The following table gives calculated values of minimum direct gaps for 8 crystals of space group P-4m2 that contain oxygen. The calculations were carried out in VASP 6.6.1 at the HSE03 level. The crystal structures were taken from an earlier relaxation with PBEsol. The column giving the mean atomic mass is determined by the formula of each crystal rather than by the calculations.

| crystal | minimum direct gap (eV) | mean atomic mass (u) |
|---|---|---|
| TiSi2SnO8 | 5.151 | 29.2 |
| Si2GeSnO8 | 4.946 | 31.3 |
| Si2SnCO8 | 4.792 | 26.2 |
| ScTaO4 | 4.132 | 48.3 |
| HfTiO4 | 3.687 | 48.4 |
| YNbO4 | 3.140 | 41.0 |
| LuNbO4 | 3.133 | 55.3 |
| HfGeO4 | 2.340 | 52.5 |

Crystals with a higher mean atomic mass tend to have a smaller minimum direct gap, although the trend is not strict. Not all crystals follow the trend, as TiSi2SnO8 and Si2SnCO8 show. The mean atomic mass is higher for TiSi2SnO8 (29.2 u versus 26.2 u), but the minimum direct gap of TiSi2SnO8, 5.151 eV, is larger than that of Si2SnCO8, 4.792 eV.

Averaged over the 3 crystals that contain silicon, the minimum direct gap comes to 4.963 eV, compared with 3.286 eV for the others. The calculated minimum direct gap reaches its largest value for TiSi2SnO8, namely 5.151 eV, and its smallest for HfGeO4, namely 2.340 eV.